### Table of density, formation energy and mean nearest-neighbour distance for crystals that contain niobium

Using LDA as implemented in GPAW, the density, formation energy and mean nearest-neighbour distance of 19 crystals that contain niobium were calculated. The results are shown below. The mean atomic mass is not a result of the calculations but follows directly from the formula.

```
crystal         structure  density (g/cm³)  formation energy (eV/atom)  mean nearest-neighbour distance (Å)  mean atomic mass (u)
Ti4TaNbAl9Mo         Pmmm            5.455                     -0.3496                                2.754                  50.3
TaNbMo2              Cmmm           12.138                     -0.0996                                2.723                 116.4
NbAlRu2           Heusler            9.514                     -0.6241                                2.633                  80.5
TaNbVC3              P3m1            9.934                     -0.5918                                2.140                  60.1
Nb3Cd               Pm-3n            9.340                      0.1345                                2.667                  97.8
TiTaNb2              Pmmm           10.300                      0.0268                                2.785                 103.7
NbVC                 P2/m            7.239                     -0.5153                                2.041                  52.0
TiNbO4            P-42_1m            5.276                     -3.1834                                1.967                  34.1
Nb2VMoSi8          P4/mmm            5.721                     -0.5272                                2.578                  46.4
NbSnS4              P-6m2            4.901                     -0.7157                                2.513                  56.6
LaY5Nb2O14           C2/m            5.934                     -3.7477                                2.061                  45.1
NbCo2Ag           Heusler           10.291                      0.0548                                2.556                  79.7
NbCo2         cubic Laves            9.773                     -0.2503                                2.465                  70.3
NbSe2            P6_3/mmc            6.958                     -0.9151                                2.565                  83.6
Nb3Co3Si2Ge           P-6            8.268                     -0.6500                                2.415                  64.9
TiNbMn4            P6_3mc            8.235                     -0.2736                                2.437                  60.1
NbReB4              P-6m2            9.867                     -0.4133                                1.914                  53.7
TiNbMo2              Cmmm            8.947                     -0.0924                                2.667                  83.2
NbV3C4              Pm-3m            6.619                     -0.4858                                2.096                  36.7
```

As a rule, though with some exceptions, the crystals with the higher mean atomic masses also have the higher densities. NbSe2 goes against this trend. Its mean atomic mass is higher than that of NbReB4, 83.6 u against 53.7 u. Yet its density is lower, 6.958 g/cm³ against 9.867 g/cm³. That NbSe2 is less dense than NbReB4 while having heavier atoms is explained by the volume per atom, which is 20.0 Å³ for NbSe2 and 9.0 Å³ for NbReB4. Density follows directly from mass divided by volume per atom. At 12.138 g/cm³, the density of TaNbMo2 is the highest listed here. The lowest value, 4.901 g/cm³, is that of NbSnS4.